Density and volume per atom of crystals of space group Cmmm that contain tungsten

The table gives calculated values of the density and volume per atom for 8 crystals of space group Cmmm that contain tungsten. The calculations were done in VASP with PBEsol. The mean atomic mass in the table is not a result of the calculations. It follows directly from the formula of each crystal.

```
crystal     mean atomic mass (u)  density (g/cm³)  volume per atom (Å³)
Ti3Nb2WN6                  49.77            8.395                 9.845
CrW                       117.92           14.344                13.650
WSnS4                      71.80            5.712                20.873
W2MoSe9                    97.86            5.112                31.789
TiTa4Al18W                 60.05            6.462                15.431
TaWGe4                    109.22           11.790                15.383
NbReW                     154.32           16.179                15.839
MgW                       104.07           10.376                16.655
```

NbReW has the highest density in the table (16.179 g/cm³), while the lowest density belongs to W2MoSe9 (5.112 g/cm³). As a rough trend, the mean atomic mass is higher for crystals whose density is higher.

Ti3Nb2WN6 and W2MoSe9 go against this tendency. Ti3Nb2WN6 has the higher density of the two (8.395 g/cm³ against 5.112 g/cm³), but its mean atomic mass (49.77 u) is lower than that of W2MoSe9 (97.86 u). For W2MoSe9 the volume per atom is 31.789 Å³, compared with 9.845 Å³ for Ti3Nb2WN6. Because density equals the mean atomic mass divided by the volume per atom, this larger volume is why W2MoSe9 is the less dense crystal despite its heavier atoms.